# Formation energy, volume per atom and density of crystals of three elements

For 11 crystals of three elements, formation energy, volume per atom and density were calculated with MACE-MPA-0, using MACE 0.3.16. The results are tabulated below. Mean atomic mass follows directly from composition and needs no calculation.

| crystal | formation energy (eV/atom) | mean atomic mass (u) | volume per atom (Å³) | density (g/cm³) |
|---|---|---|---|---|
| AuHgPb8 (C222) | 0.028 | 205.5 | 31.152 | 10.95 |
| Mg2NiTe3 (P6_322) | -0.461 | 81.7 | 24.388 | 5.56 |
| YAu2Si2 (I4/mmm) | -0.564 | 107.8 | 18.805 | 9.52 |
| Ti6AgIr (Pm-3) | -0.259 | 73.4 | 16.013 | 7.61 |
| SrCaO2 (P4/mmm) | -2.927 | 39.9 | 15.932 | 4.16 |
| Zr2Pb3O7 (I4/mmm) | -2.295 | 76.3 | 15.652 | 8.10 |
| HfSO (P2_13) | -2.657 | 75.5 | 15.290 | 8.20 |
| KTaO3 (cubic perovskite) | -2.816 | 53.6 | 13.095 | 6.80 |
| ZrHf2C3 (P-3m1) | -0.975 | 80.7 | 12.795 | 10.47 |
| Sc3GaN4 (Pmmm) | -1.445 | 32.6 | 11.076 | 4.88 |
| HfTa3N4 (P-6m2) | -1.276 | 97.2 | 10.915 | 14.78 |

In most pairs of crystals, the one with the higher formation energy also has the higher mean atomic mass. An exception: Ti6AgIr has a higher formation energy than HfTa3N4 (-0.259 eV/atom, -1.276 eV/atom), while its mean atomic mass of 73.4 u is lower than the 97.2 u of HfTa3N4.